# Computed gap between filled and empty levels and defect formation energy of point defects in crystals that contain hafnium

Below you will find 9 point defects in crystals that contain hafnium with their gap between filled and empty levels and defect formation energy, all of them computed with PBE in CP2K 2026.2.

```
crystal    crystal structure                                               defect  gap between filled and empty levels (eV)  defect formation energy (eV)
HfTiPb2O6               P4mm                     O interstitial, cell of 31 atoms                                      2.65                           1.5
HfTiO4               P-42_1m                  Hf-on-Ti antisite, cell of 24 atoms                                      2.44                          -1.8
HfSn3O8                 P2/m    Hf-on-Sn antisite (site 2 of 2), cell of 24 atoms                                      1.76                          -6.3
Zr3HfO8                 Amm2                    Zr interstitial, cell of 25 atoms                                      1.07                           3.6
Zr2HfSnS8               C2/m                     S interstitial, cell of 25 atoms                                      0.35                           0.5
HfPtSi          half-Heusler                    Si interstitial, cell of 25 atoms                                      0.25                           3.5
ZrHfO4                    Pc                         Zr vacancy, cell of 23 atoms                                      0.00                          16.6
HfPdSi                  Pnma                         Si vacancy, cell of 23 atoms                                      0.00                           3.2
ZrHf2TiO8                 Pm  O vacancy (next to 2 Hf and 1 Zr), cell of 23 atoms                                      0.00                           6.0
```

The 3 crystals that contain titanium have a mean gap between filled and empty levels of 1.70 eV, the others one of 0.57 eV. Crystals with a larger gap between filled and empty levels mostly have a lower defect formation energy. The O interstitial in HfTiPb2O6 and the Hf-on-Sn antisite in HfSn3O8 go against this. The gap between filled and empty levels of the O interstitial in HfTiPb2O6 is larger (2.65 eV against 1.76 eV), but its defect formation energy is higher than that of the Hf-on-Sn antisite in HfSn3O8 (1.5 eV against -6.3 eV). For these energies, the defects are taken as neutral, and any atoms added or removed are exchanged with the pure elements.